**Calculated mean nearest-neighbour distance, net spin moment per atom and formation energy for crystals that contain sulfur**

Using the unnamed code with PBE, the mean nearest-neighbour distance, net spin moment per atom and formation energy were calculated for 9 crystals that contain sulfur. The table below shows what came out. Unlike the other columns, the mean atomic mass needs no calculation of this kind. We can work it out from the formula alone.

```
crystal   structure  mean nearest-neighbour distance (Å)  mean atomic mass (u)  net moment per atom (μB)  formation energy (eV/atom)
NiCu2S3       P-6m2                                2.190                 46.99                      0.06                      -0.188
ReSnS4         Imma                                2.422                 72.19                      0.06                      -0.313
CaNi4S8        R-3m                                2.328                 40.87                      0.13                      -0.484
MnS2          Fd-3m                                2.340                 39.69                      0.98                      -0.572
KGdIr2S6     P4/mmm                                2.516                 77.31                      0.65                      -0.604
Cr3S4          C2/m                                2.397                 40.60                      1.35                      -0.666
ZnCr2S4      spinel                                2.370                 42.52                      0.86                      -0.775
La2NiS4      I4/mmm                                2.626                 66.39                      0.14                      -1.509
RbKDy2S4       C2/m                                2.895                 72.23                      1.25                      -1.826
```

There is a tendency in the table: where the formation energy is higher, the net spin moment per atom is usually smaller. It is a tendency, not a strict law, so some crystals may not follow it. One exception is given by MnS2 and La2NiS4, with values of formation energy of -0.572 eV/atom and -1.509 eV/atom and values of net spin moment per atom of 0.98 μB and 0.14 μB. Here the crystal with the higher formation energy, MnS2, has the larger net spin moment per atom. On average, the net spin moment per atom is 0.11 μB for the 3 crystals that contain nickel and 0.86 μB for all the others.